**Table of maximum zone-centre phonon frequency without LO shift and Poisson's ratio for crystals that contain nitrogen**

Listed below are 10 crystals that contain nitrogen with their maximum zone-centre phonon frequency without LO shift and Poisson's ratio. All values were computed with PET-MAD-S 1.6 using UPET.

| crystal | structure | max. phonon at Γ, no LO shift (cm⁻¹) | Poisson's ratio |
|---|---|---|---|
| TaMoN2 | Pnnm | 560.93 | 0.24 |
| Sc5GaN6 | Cm | 678.26 | 0.31 |
| RbN3 | P4/mmm | 2161.50 | 0.34 |
| Ti4CN3 | Pmmm | 619.92 | 0.23 |
| TiWN | P4/nmm | 553.51 | 0.30 |
| Sr2NF | R-3m | 428.00 | 0.21 |
| ScN | rock salt | 364.22 | 0.17 |
| BeAgN | P2_1/c | 934.16 | 0.34 |
| RuMoN2 | R-3m | 731.13 | 0.34 |
| TiSiN2 | R-3m | 779.89 | 0.18 |

Where the maximum zone-centre phonon frequency without LO shift is higher, the Poisson's ratio is mostly higher too. An exception is TiSiN2. With a higher maximum zone-centre phonon frequency without LO shift than TiWN (779.89 cm⁻¹ and 553.51 cm⁻¹), it has the lower Poisson's ratio (0.18 and 0.30).